**Table of Debye temperature, density and bulk modulus for crystals that contain zinc**

Listed below are 14 crystals that contain zinc. Their Debye temperature, density and bulk modulus were calculated in UPET with PET-OMat-S.

| crystal | structure | elastic Debye temperature (K) | density (g/cm³) | bulk modulus (GPa) |
|---|---|---|---|---|
| HfZn | CsCl type | 246.4 | 11.258 | 114.39 |
| Hf3ZnGa3Co2 | P-6 | 321.0 | 10.791 | 135.28 |
| HfZn2 | cubic Laves | 325.3 | 10.360 | 110.29 |
| DyLuZn17 | R3m | 309.7 | 7.928 | 78.95 |
| LiGd2ZnIn2 | P-6m2 | 220.7 | 7.131 | 45.47 |
| MgZnW2O8 | P2 | 437.9 | 7.036 | 136.11 |
| ZnCdCu4Pb2Te8 | Amm2 | 156.9 | 6.242 | 42.21 |
| Zn3Hg2Se3S2 | R3m | 216.9 | 5.989 | 52.52 |
| ZnSiSb2 | I-42d | 271.3 | 4.935 | 49.58 |
| ScZnAlSnN4 | Pm | 507.3 | 4.905 | 140.95 |
| MgZn3Te2SeS | Pm | 242.2 | 4.598 | 47.14 |
| Mg3Zn2CdTe6 | P31m | 187.9 | 4.519 | 36.15 |
| MgZn2CdSe2S2 | P2 | 266.5 | 4.222 | 54.57 |
| Na2Zn2SeC | P4mm | 229.2 | 4.050 | 42.49 |

Bulk modulus ranges from 36.15 GPa for Mg3Zn2CdTe6 to 140.95 GPa for ScZnAlSnN4. Crystals with a higher bulk modulus mostly have a higher Debye temperature. HfZn and DyLuZn17 go against this. HfZn has the higher bulk modulus (114.39 GPa against 78.95 GPa) but a lower Debye temperature (246.4 K against 309.7 K). Zn3Hg2Se3S2 and MgZn3Te2SeS are a further exception: Zn3Hg2Se3S2 has the higher bulk modulus (52.52 GPa against 47.14 GPa), yet its Debye temperature is lower (216.9 K against 242.2 K). Crystals that contain hafnium (3 of them) average 119.99 GPa in bulk modulus, against 66.01 GPa for the others. Not all crystals listed here are necessarily possible to make. Some exist only on paper, and calculations like these do not settle the question.